Density of states near the Fermi level and volume per atom for crystals that contain nitrogen: calculated values

For 10 crystals that contain nitrogen, the density of states near the Fermi level and volume per atom were calculated with optB88-vdW, using CP2K 2026.2, and are collected in the following table.

| crystal | structure | DOS within 0.2 eV of the Fermi level (states/eV per atom) | volume per atom (Å³) |
|---|---|---|---|
| HfTi4N5 | Immm | 0.43 | 10.1 |
| TiNbN2 | P-6m2 | 0.47 | 10.2 |
| TaWCN | P-6m2 | 0.18 | 10.8 |
| TaN | WC type | 0.03 | 10.9 |
| ZrTiN2 | R-3m | 0.41 | 10.9 |
| ZrWN2 | R-3m | 0.49 | 11.0 |
| ZrTaCN | R3m | 0.31 | 11.7 |
| TiN | zinc blende | 0.45 | 12.1 |
| ZrTaN2 | P3m1 | 0.73 | 14.3 |
| ZrN | zinc blende | 0.36 | 15.5 |

The highest density of states near the Fermi level in the table is found for ZrTaN2 (0.73 states/eV per atom), and the lowest for TaN (0.03 states/eV per atom). No clear relation between the volume per atom and the density of states near the Fermi level can be seen in this table. The volume per atom is almost equal for TaWCN (10.8 Å³) and ZrWN2 (11.0 Å³), whereas the density of states near the Fermi level differs clearly, at 0.18 states/eV per atom against 0.49 states/eV per atom.